**Calculated net spin moment per atom, density of states near the Fermi level and degree of spin polarisation near the Fermi level of crystals of three elements**

For 16 crystals of three elements, the net spin moment per atom, density of states near the Fermi level and degree of spin polarisation near the Fermi level were calculated with PBE in CP2K and are given in the table. The geometries come from a prior relaxation with PBEsol.

```
crystal                    net moment per atom (μB)  DOS within 0.2 eV of the Fermi level (states/eV per atom)  degree of spin polarisation (%)
CsCrCl3 (P6_3/mmc)                            0.800                                                      0.550                              100
KCrF3 (cubic perovskite)                      0.800                                                      0.188                              100
Mg3Cu2O5 (R-3m)                               0.200                                                      0.725                              100
TiVFe2 (P4/mmm)                               0.200                                                      0.868                               62
InFeO3 (cubic perovskite)                     0.567                                                      0.440                               51
MnCoP (P-62m)                                 1.009                                                      0.473                               44
ZrCrN2 (P-3m1)                                0.596                                                      0.314                               42
BaMn2Sb2 (I4/mmm)                             1.476                                                      0.816                               40
MnRuAs (P-62m)                                1.326                                                      0.412                               40
Mn3Te2Se (Imm2)                               2.462                                                      0.372                               38
MnGaNi2 (Heusler)                             1.030                                                      0.663                               35
CrNiTe2 (P-3m1)                               0.668                                                      0.619                               32
GaCo3N (Pm-3m)                                0.547                                                      0.524                               28
Fe3Ni2Re3 (Amm2)                              0.495                                                      0.913                               22
CrSiPb (C2)                                   0.756                                                      0.681                               10
Fe2CoRu (P4/mmm)                              1.975                                                      1.185                                3
```

Knowing the degree of spin polarisation near the Fermi level of a crystal in this table says little about its net spin moment per atom. The 5 crystals that contain manganese have a mean net spin moment per atom of 1.461 μB, the others one of 0.691 μB.